Calculated formation energy, net spin moment per atom and volume per atom of crystals that contain calcium

For 14 crystals that contain calcium, the table gives the formation energy, net spin moment per atom and volume per atom as calculated with PBE in VASP 6.6.1.

| crystal | structure | formation energy (eV/atom) | net moment per atom (μB) | volume per atom (Å³) |
|---|---|---|---|---|
| CaFe4B4 | P4_2/n | −0.37 | 0.24 | 10.3 |
| CaNi4C | P6/mmm | −0.13 | 0.00 | 12.3 |
| BaCaRu2O6 | Fm-3m | −1.72 | 0.37 | 12.6 |
| CaCo2Si3 | P6/mmm | −0.46 | 0.00 | 14.1 |
| Ca2Ni3Si2 | Pmma | −0.56 | 0.00 | 17.4 |
| CaZn6CrAl3 | P6_3/mmc | −0.05 | 0.00 | 17.5 |
| CaMn4Pd | Cmc2_1 | 0.27 | 0.00 | 17.7 |
| Ca3Li8Co4 | Fm-3m | 0.30 | 0.28 | 18.4 |
| CaCo2Ag3 | P6/mmm | 0.18 | 0.45 | 18.4 |
| Ca2ZnNi2 | C2/c | −0.25 | 0.00 | 19.4 |
| Ca3Cr4Ga4 | I-43m | 0.01 | 0.00 | 20.8 |
| CaVPt | Pbcm | −0.37 | 0.00 | 20.8 |
| Ca5Al4NiP5 | P3m1 | −0.72 | 0.00 | 22.1 |
| Ca2NdIn | Heusler | −0.11 | 1.17 | 32.6 |

No evident pattern links the volume per atom to the formation energy among these crystals.